Maximum atomic spin moment and density of states near the Fermi level for a set of point defects in crystals that contain osmium

The maximum atomic spin moment and density of states near the Fermi level given here for 7 point defects in crystals that contain osmium are calculated values, obtained with PBEsol in VASP.

| crystal | crystal structure | defect | max. spin moment of an atom (μB) | DOS within 0.4 eV of the Fermi level (states/eV per atom) |
|---|---|---|---|---|
| YOs2 | P6_3/mmc | Gd-doped, cell of 36 atoms | 6.79 | 0.93 |
| OsMo3 | Pm-3n | Fe-doped, cell of 32 atoms | 1.88 | 0.96 |
| UOs2Si2 | I4/mmm | Os vacancy, cell of 29 atoms | 1.45 | 1.18 |
| K2OsBr6 | Fm-3m | S-doped, cell of 36 atoms | 1.39 | 0.44 |
| Ba2CaOsO6 | Fm-3m | Sr-doped, cell of 40 atoms | 1.10 | 0.42 |
| ZrOs | CsCl type | 25% Co | 1.04 | 0.45 |
| FeOsSb3As | Pm | 8.33% P | 0.44 | 0.42 |

Among the crystals listed, Gd-doped YOs2 has the largest maximum atomic spin moment, at 6.79 μB, and FeOsSb3As with 8.33% P the smallest, at 0.44 μB. As a rule, crystals whose density of states near the Fermi level is higher also have a larger maximum atomic spin moment. One departure is seen for the Os vacancy in UOs2Si2, whose density of states near the Fermi level of 1.18 states/eV per atom is higher than the 0.93 states/eV per atom of Gd-doped YOs2, while its maximum atomic spin moment of 1.45 μB is smaller than the 6.79 μB of Gd-doped YOs2.